## Calculated formation energy and density of states near the Fermi level of crystals of three elements

The following table holds calculated values. It gives the formation energy and density of states near the Fermi level for 11 crystals of three elements. The calculations used PBE+D3(BJ) in VASP 6.6.1.

| crystal | formation energy (eV/atom) | DOS within 0.2 eV of the Fermi level (states/eV per atom) |
|---|---|---|
| Nb2SeO3 (P3m1) | −1.8210 | 1.009 |
| VCrS4 (P-6m2) | −0.8901 | 0.374 |
| CuSnO2 (P4/nmm) | −0.8648 | 0.383 |
| ZrTiTe4 (P-3m1) | −0.7857 | 0.409 |
| NbTeS (P-6m2) | −0.7682 | 1.161 |
| PtW2S6 (P3m1) | −0.5464 | 0.344 |
| LiMgSb (P4/nmm) | −0.5385 | 0.175 |
| Pt3TeSe5 (P3m1) | −0.3718 | 0.295 |
| NbBiTe4 (P-6m2) | −0.1515 | 0.869 |
| Ru2TeSe3 (P3m1) | −0.0987 | 0.797 |
| Os2TeSe3 (P3m1) | 0.1728 | 0.738 |

The highest formation energy belongs to Os2TeSe3. The lowest formation energy belongs to Nb2SeO3. No clear link between the density of states near the Fermi level and the formation energy appears in this table.